Minimum direct gap and minimum optical phonon frequency for crystals that contain sulfur

The following values are calculated, not measured: minimum direct gap and minimum optical phonon frequency for 9 crystals that contain sulfur, obtained with PBEsol in GPAW.

```
crystal    structure  minimum direct gap (eV)  min. optical phonon at Γ (cm⁻¹)
PtS         P4_2/mmc                     0.45                           105.78
Li6SeS2       I4/mmm                     3.29                           117.37
ZnCd2SeS2      I-4m2                     0.95                            42.53
ZrSnS4           I-4                     1.50                            59.29
Sr2PtSO6        C2/m                     2.16                           105.32
LiGaSeS       Pmn2_1                     0.79                            23.77
TiAg4S4        I-42m                     1.65                            15.00
CsTlP2S6        Imm2                     1.61                            23.17
SnS2           Fd-3m                     1.17                            57.75
```

Within this table, knowing the minimum direct gap of a crystal tells one little about its minimum optical phonon frequency. PtS shows the smallest minimum direct gap (0.45 eV), and Li6SeS2 the largest (3.29 eV).